Fermi velocity and density of states near the Fermi level across a set of crystals that contain aluminium

The values in this table were calculated, not taken from elsewhere: Fermi velocity and density of states near the Fermi level for 9 crystals that contain aluminium, from vdW-DF runs in SIESTA 5.4.2. Before these runs, the structures had already been relaxed with PBE. I took the mean atomic mass directly from the formula, as it did not come out of the calculations.

<table>
<tr><th>crystal</th><th>mean atomic mass (u)</th><th>mean Fermi velocity (×10⁵ m/s)</th><th>DOS within 0.2 eV of the Fermi level (states/eV per atom)</th></tr>
<tr><td>ZrAl (WC type)</td><td>59.10</td><td>3.5</td><td>1.13</td></tr>
<tr><td>AlFe2W (Heusler)</td><td>80.63</td><td>1.8</td><td>0.80</td></tr>
<tr><td>Al2NiAg (C2/m)</td><td>55.13</td><td>6.7</td><td>0.38</td></tr>
<tr><td>Al2CoIr (P4/mmm)</td><td>76.28</td><td>4.2</td><td>0.30</td></tr>
<tr><td>Al2RhIr (P4/mmm)</td><td>87.27</td><td>4.5</td><td>0.29</td></tr>
<tr><td>Al2CuIr (P4/mmm)</td><td>77.43</td><td>7.1</td><td>0.27</td></tr>
<tr><td>Al2PtIr (P4/mmm)</td><td>110.32</td><td>8.3</td><td>0.24</td></tr>
<tr><td>AlGaSbN (P3m1)</td><td>58.12</td><td>8.6</td><td>0.24</td></tr>
<tr><td>AlInSbN (P3m1)</td><td>69.39</td><td>4.5</td><td>0.22</td></tr>
</table>

Crystals with a higher density of states near the Fermi level mostly had a lower Fermi velocity. One exception was Al2CuIr: its density of states near the Fermi level was higher than that of AlInSbN (0.27 states/eV per atom against 0.22 states/eV per atom), yet its Fermi velocity was higher (7.1 ×10⁵ m/s against 4.5 ×10⁵ m/s).